The table below lists the mean nearest-neighbour distance and density of states near the Fermi level of 12 crystals that contain indium, calculated with PBE in GPAW 26.7.0.

```json
[
  {"crystal": "MgIn3Pt2", "structure": "R3m", "mean nearest-neighbour distance (Å)": 2.754, "DOS within 0.2 eV of the Fermi level (states/eV per atom)": 0.439},
  {"crystal": "In2Ag3Au3Sn", "structure": "P3m1", "mean nearest-neighbour distance (Å)": 2.767, "DOS within 0.2 eV of the Fermi level (states/eV per atom)": 0.369},
  {"crystal": "Li4InCuSn2", "structure": "R-3m", "mean nearest-neighbour distance (Å)": 2.759, "DOS within 0.2 eV of the Fermi level (states/eV per atom)": 0.333},
  {"crystal": "GaIn7", "structure": "Cmmm", "mean nearest-neighbour distance (Å)": 3.220, "DOS within 0.2 eV of the Fermi level (states/eV per atom)": 0.450},
  {"crystal": "InSb", "structure": "WC type", "mean nearest-neighbour distance (Å)": 3.354, "DOS within 0.2 eV of the Fermi level (states/eV per atom)": 0.506},
  {"crystal": "Li2LuIn", "structure": "Heusler", "mean nearest-neighbour distance (Å)": 2.932, "DOS within 0.2 eV of the Fermi level (states/eV per atom)": 0.221},
  {"crystal": "Zr2InNi2", "structure": "P4/mbm", "mean nearest-neighbour distance (Å)": 2.666, "DOS within 0.2 eV of the Fermi level (states/eV per atom)": 0.655},
  {"crystal": "InAuS", "structure": "Cmme", "mean nearest-neighbour distance (Å)": 2.505, "DOS within 0.2 eV of the Fermi level (states/eV per atom)": 0.164},
  {"crystal": "Mg6InSn", "structure": "P4/mmm", "mean nearest-neighbour distance (Å)": 3.166, "DOS within 0.2 eV of the Fermi level (states/eV per atom)": 0.416},
  {"crystal": "Lu2InNi2", "structure": "P4/mbm", "mean nearest-neighbour distance (Å)": 2.701, "DOS within 0.2 eV of the Fermi level (states/eV per atom)": 0.633},
  {"crystal": "LiZr2InNi", "structure": "Cmmm", "mean nearest-neighbour distance (Å)": 2.639, "DOS within 0.2 eV of the Fermi level (states/eV per atom)": 0.854},
  {"crystal": "YInPd", "structure": "half-Heusler", "mean nearest-neighbour distance (Å)": 2.891, "DOS within 0.2 eV of the Fermi level (states/eV per atom)": 1.442}
]
```

For the crystals considered here, the mean nearest-neighbour distance and the density of states near the Fermi level vary largely independently of each other. The largest mean nearest-neighbour distance in the table belongs to InSb, at 3.354 Å, while the smallest is that of InAuS, at 2.505 Å.